For 7 single layers we computed the band gap and maximum atomic spin moment with PBEsol+U in VASP, and the results are collected in the table. Before these calculations, the structures had already been relaxed with PBEsol.

```
crystal    band gap (eV)  max. spin moment of an atom (μB)
CdNi2Cl6           3.231                             1.695
CrCoS2Br2          0.000                             3.082
CrCoS2Cl2          0.000                             3.092
CrCoS2I2           0.000                             3.136
MnNi2Cl6           2.564                             4.575
MnFeBr4            2.414                             4.586
MnFeCl4            2.842                             4.599
```

- In this table the maximum atomic spin moment and the band gap show no clear relation to each other.
- Of the crystals in the table, 3 contain manganese. Their mean maximum atomic spin moment is 4.587 μB, while the others have a mean of 2.751 μB.
- Among these crystals, CdNi2Cl6 has the smallest maximum atomic spin moment, 1.695 μB, while MnFeCl4 has the largest maximum atomic spin moment, 4.599 μB.